Films with (001) faces that contain boron: mean nearest-neighbour distance and surface energy

We start from a table of 6 films with (001) faces that contain boron. The columns give the mean nearest-neighbour distance and surface energy, which were obtained from PET-OMat-S calculations run in UPET 0.3.1.

| crystal | crystal structure | film | mean nearest-neighbour distance (Å) | surface energy (J/m²) |
|---|---|---|---|---|
| Fe4B3(001) | C2/c | 7.5 Å | 1.928 | 3.4 |
| CoB(001) | Pnma | 5.9 Å | 1.894 | 2.9 |
| Co3B(001) | Pnma | 8.7 Å | 1.987 | 2.7 |
| Fe2MoB4(001) | Immm | 6.3 Å | 1.942 | 2.4 |
| TaB(001) | rock salt | 9.2 Å | 2.253 | 2.1 |
| In2B(001) | Pnnm | 5.7 Å | 2.307 | 0.6 |

In most rows, the surface energy is lower when the mean nearest-neighbour distance is larger. This is a tendency rather than a strict rule. An exception appears with Fe4B3(001) and CoB(001). Although Fe4B3(001) has the larger mean nearest-neighbour distance (1.928 Å against 1.894 Å), its surface energy of 3.4 J/m² is higher than the 2.9 J/m² of CoB(001). The mean nearest-neighbour distance ranges from 1.894 Å for CoB(001) up to 2.307 Å for In2B(001).